Computed distance to the site's neighbours, change in volume per atom and maximum gap near the Fermi level for gallium-doped crystals that contain selenium

Calculated distance to the site's neighbours, change in volume per atom and maximum gap near the Fermi level (method PBE, code GPAW 26.7.0) are tabulated for 8 gallium-doped crystals that contain selenium.

| crystal | crystal structure | defect | mean distance to neighbours (Å) | change in volume (%) | max. gap near the Fermi level (eV) |
|---|---|---|---|---|---|
| GeSnSe4 | I-4 | Ga-doped, +1.5% biaxial strain in the (001) plane, cell of 30 atoms | 2.4596 | −1.2 | 1.4 |
| Zn6SeS5 | P3m1 | Ga-doped, cell of 36 atoms | 2.5046 | 1.3 | 1.1 |
| ZnCd3Se4 | P-43m | Ga-doped, cell of 32 atoms | 2.5267 | 1.4 | 0.5 |
| ZnCdSeS | R3m | Ga-doped, cell of 28 atoms | 2.5540 | 1.6 | 0.7 |
| Zn5Te3Se2 | R3m | Ga-doped, cell of 30 atoms | 2.7250 | 1.4 | 0.6 |
| ZnCd3Te3Se | R3m | Ga-doped, cell of 32 atoms | 2.7642 | 0.1 | 0.3 |
| Ge2SnTeSe2 | P3m1 | Ga-doped, cell of 24 atoms | 2.8081 | −2.2 | 0.4 |
| GeSn2Te2Se | P3m1 | Ga-doped, cell of 24 atoms | 3.1339 | −2.1 | 0.3 |

Where the maximum gap near the Fermi level is larger, the distance to the site's neighbours is usually smaller. The trend does not hold for Ga-doped ZnCdSeS compared with Ga-doped ZnCd3Se4. With a maximum gap near the Fermi level of 0.7 eV against 0.5 eV, Ga-doped ZnCdSeS still has the larger distance to the site's neighbours, 2.5540 Å against 2.5267 Å. Splitting the table into the 4 crystals that contain tellurium and the rest gives mean maximum gaps near the Fermi level of 0.4 eV and 0.9 eV.